This table holds calculated mean nearest-neighbour distance, maximum atomic spin moment and formation energy for 11 crystals that contain lanthanum. The method is PBEsol, and the program is Quantum ESPRESSO.

| crystal | structure | mean nearest-neighbour distance (Å) | max. spin moment of an atom (μB) | formation energy (eV/atom) |
|---|---|---|---|---|
| La2CrNiO6 | R-3 | 2.0177 | 1.76 | -2.557 |
| SrLa2FeO6 | R-3 | 2.0424 | 1.65 | -2.678 |
| La3Al2FeO9 | P4/mmm | 2.0427 | 1.95 | -3.092 |
| La3TiAl2O9 | P4/mmm | 2.0503 | 0.33 | -3.356 |
| BaLa2FeO6 | R-3 | 2.0707 | 1.67 | -2.576 |
| La2GaRuO6 | P4/mmm | 2.0984 | 0.29 | -2.397 |
| Ba2LaRuO6 | C2/m | 2.1487 | 1.50 | -2.463 |
| LaFe4Sb12 | Im-3 | 2.5690 | 0.26 | -0.268 |
| LaCrGe3 | P6_3/mmc | 2.5944 | 1.37 | -0.507 |
| LaNi2Pd3 | Cmmm | 2.6125 | 0.50 | -0.431 |
| La2CoCuSb4 | P-4m2 | 2.8713 | 0.91 | -0.673 |

Crystals with a larger mean nearest-neighbour distance mostly have a higher formation energy too. La3TiAl2O9 and La2CrNiO6 go against this. La3TiAl2O9 has the larger mean nearest-neighbour distance, 2.0503 Å to 2.0177 Å, while its formation energy of -3.356 eV/atom is lower than the -2.557 eV/atom of La2CrNiO6. La2CoCuSb4 and LaFe4Sb12 also break the tendency. La2CoCuSb4 has the larger mean nearest-neighbour distance of the two, 2.8713 Å against 2.5690 Å, while its formation energy of -0.673 eV/atom is lower than the -0.268 eV/atom of LaFe4Sb12. The mean nearest-neighbour distance ranges from 2.0177 Å for La2CrNiO6 up to 2.8713 Å for La2CoCuSb4.